Debye temperature, bulk modulus and volume per atom for a set of crystals that contain aluminium

This table holds 14 crystals that contain aluminium. For each one it gives the Debye temperature, bulk modulus and volume per atom, as calculated with PET-OMAD-S in UPET.

| crystal | elastic Debye temperature (K) | bulk modulus (GPa) | volume per atom (Å³) |
|---|---|---|---|
| Ti3AlN4 (Pm-3m) | 933.03 | 283.5 | 9.16 |
| Al2GaN3 (I4/mmm) | 941.75 | 252.1 | 8.68 |
| TaAl2SbO8 (P2) | 609.05 | 206.6 | 10.06 |
| Sc6AlInN8 (P2) | 782.34 | 203.6 | 11.00 |
| ScAlIn2N4 (Cmmm) | 598.55 | 199.0 | 11.24 |
| Al3NiIrRu (P4mm) | 478.53 | 194.2 | 12.77 |
| Y2Sc4AlGaN8 (Cmmm) | 724.11 | 189.5 | 11.52 |
| LiAl2Ir (Heusler) | 371.64 | 130.6 | 13.43 |
| BaAl2C2 (P-3m1) | 534.75 | 103.8 | 15.12 |
| Al5AsP4 (I-4m2) | 474.63 | 79.6 | 20.92 |
| Al2GaAs2P (P3m1) | 373.14 | 70.9 | 21.98 |
| Al4SbAsP2 (I-42m) | 386.23 | 69.4 | 22.98 |
| Al2InAs2P (P3m1) | 330.87 | 65.5 | 23.70 |
| Al2GaIn2Sb4As (C2) | 233.61 | 48.8 | 29.73 |

The table shows a trend. When the volume per atom is larger, the bulk modulus is mostly lower. Among the departures from this tendency is Ti3AlN4. Its volume per atom of 9.16 Å³ exceeds the 8.68 Å³ of Al2GaN3, whereas its bulk modulus (283.5 GPa) is higher than the 252.1 GPa found for Al2GaN3.

Of the crystals here, 5 contain arsenic. For them the mean volume per atom is 23.86 Å³, against 11.44 Å³ for the others. Al2GaIn2Sb4As has the largest volume per atom in the table, 29.73 Å³. Al2GaN3 has the smallest, 8.68 Å³.